## Substitution energy and gap between filled and empty levels in germanium-doped crystals that contain silicon

Calculations with PBE in GPAW gave the substitution energy and gap between filled and empty levels of 8 germanium-doped crystals that contain silicon. The table shows the results.

| crystal | crystal structure | defect | substitution energy (eV) | gap between filled and empty levels (eV) |
|---|---|---|---|---|
| Si3N4 | I-43d | Ge-doped, cell of 28 atoms | 2.30 | 3.70 |
| Si4SnC5 | R3m | Ge-doped, cell of 40 atoms | 1.17 | 1.09 |
| CoSi | P2_13 | Ge-doped, cell of 32 atoms | 0.95 | 0.00 |
| Co3RhSi4 | R3 | Ge-doped, cell of 32 atoms | 0.79 | 0.00 |
| WMoSi4 | P2 | Ge-doped, cell of 36 atoms | 0.72 | 0.00 |
| VCoSi | half-Heusler | Ge-doped, cell of 24 atoms | 0.47 | 0.58 |
| Cu2HgSiSe4 | I-4 | Ge-doped, cell of 32 atoms | 0.25 | 0.00 |
| HfSiSn2O8 | C2/m | Ge-doped, cell of 36 atoms | 0.19 | 2.18 |

The substitution energy and the gap between filled and empty levels appear unrelated in this table. A mean gap between filled and empty levels of 0.19 eV holds for the 3 crystals that contain cobalt. The other crystals have a mean gap between filled and empty levels of 1.39 eV.

All defects are neutral, and their energies refer to exchange of atoms with the pure elements.